The table below lists the shear modulus, formation energy, heat capacity at 300 K and longitudinal speed of sound of 11 crystals of space group P-43m, all calculated with PBEsol in VASP 6.6.1.

| crystal | shear modulus (GPa) | formation energy (eV/atom) | isobaric heat capacity at 300 K (J/(K·mol of atoms)) | longitudinal speed of sound (km/s) |
|---|---|---|---|---|
| Si3SnC4 | 148 | 0.071 | 15.09 | 9.344 |
| In3BN4 | 80 | -0.064 | 18.11 | 6.366 |
| Al3InSb4 | 26 | -0.096 | 23.21 | 4.308 |
| Mg4Cu4Sn3Sb | 39 | -0.232 | 24.37 | 4.609 |
| Mg4Ag3AuSb4 | 22 | -0.303 | 24.72 | 3.825 |
| Cd4Te3Se | 14 | -0.414 | 24.34 | 3.297 |
| Li4ZnCd3As4 | 35 | -0.471 | 23.61 | 4.393 |
| Zn3HgS4 | 28 | -0.638 | 22.87 | 4.582 |
| ZrHf3Ni4Sn4 | 83 | -0.708 | 23.78 | 4.989 |
| Be3HgS4 | 40 | -0.769 | 20.20 | 5.607 |
| LuY3Ni4Sb4 | 63 | -0.938 | 24.16 | 4.862 |

- Compare the heat capacity at 300 K with the longitudinal speed of sound: where the first is higher, the second is usually lower.
- The tendency does not hold for Mg4Cu4Sn3Sb and Al3InSb4. The heat capacity at 300 K of Mg4Cu4Sn3Sb is higher, 24.37 J/(K·mol of atoms) against 23.21 J/(K·mol of atoms), but its longitudinal speed of sound, 4.609 km/s, is higher than that of Al3InSb4, 4.308 km/s.
- No crystal in the table exceeds Mg4Ag3AuSb4 in heat capacity at 300 K (24.72 J/(K·mol of atoms)), and none falls below Si3SnC4 (15.09 J/(K·mol of atoms)).